Comparing crystals that contain yttrium by mean nearest-neighbour distance, density and band gap

In this example, VASP and SCAN were used to calculate the mean nearest-neighbour distance, density and band gap for 9 crystals that contain yttrium, and the results are collected in the table below. Only the mean atomic mass is not calculated here. It is simply derived from the formula of each crystal.

| crystal | mean nearest-neighbour distance (Å) | density (g/cm³) | mean atomic mass (u) | band gap (eV) |
|---|---|---|---|---|
| Y3PbC (Pm-3m) | 2.6530 | 6.858 | 97.19 | 0.0 |
| YAs (rock salt) | 2.9077 | 5.533 | 81.91 | 0.0 |
| YGa3 (Cu3Au type) | 2.9945 | 6.517 | 74.52 | 0.0 |
| Y2CdS4 (spinel) | 2.6117 | 3.928 | 59.78 | 1.5 |
| LiY3Se2S3 (P-62m) | 2.4911 | 2.829 | 58.64 | 2.5 |
| LaYO3 (P2/m) | 2.3095 | 6.128 | 55.16 | 4.2 |
| YAgO3 (P6_3cm) | 2.0794 | 5.972 | 48.95 | 0.0 |
| YAlN2 (R-3m) | 2.2040 | 5.255 | 35.98 | 1.1 |
| YAlO3 (R3m) | 1.9247 | 4.642 | 32.78 | 4.5 |

As a general pattern, the mean nearest-neighbour distance tends to be larger where the mean atomic mass is higher. Some crystals may not follow it. Looking closely, Y3PbC and YGa3 do not fit the pattern. The mean atomic mass is 97.19 u for Y3PbC and 74.52 u for YGa3, while the mean nearest-neighbour distance is 2.6530 Å for Y3PbC and 2.9945 Å for YGa3, so the mean nearest-neighbour distance of Y3PbC is smaller.